This table contains density of states near the Fermi level and lattice parameter a of 9 crystals of space group P4_2/mmc. The values come from PBE calculations run in VASP 6.6.1. The mean atomic mass follows directly from the composition and is not a calculation result.

```
crystal  mean atomic mass (u)  DOS within 0.2 eV of the Fermi level (states/eV per atom)   a (Å)
CoO                      37.5                                                        1.2  2.7379
FeO                      35.9                                                        0.9  2.7974
TiH                      24.4                                                        0.6  2.9485
MoH                      48.5                                                        0.6  2.9615
CuO                      39.8                                                        0.6  2.9524
ZrH                      46.1                                                        0.5  3.2302
SrInN                    72.1                                                        0.5  4.3455
GeH                      36.8                                                        0.3  2.8112
LiPbN                    76.0                                                        0.2  3.8654
```

The data show a tendency for lattice parameter a to decrease as density of states near the Fermi level increases: entries with a higher density of states near the Fermi level mostly have a smaller lattice parameter a. MoH and GeH do not follow this tendency. MoH has the higher density of states near the Fermi level (0.6 states/eV per atom against 0.3 states/eV per atom), but its lattice parameter a is larger (2.9615 Å against 2.8112 Å). The density of states near the Fermi level ranges from 0.2 states/eV per atom for LiPbN to 1.2 states/eV per atom for CoO. The 3 crystals that contain oxygen have a mean density of states near the Fermi level of 0.9 states/eV per atom. For the others the mean is 0.5 states/eV per atom.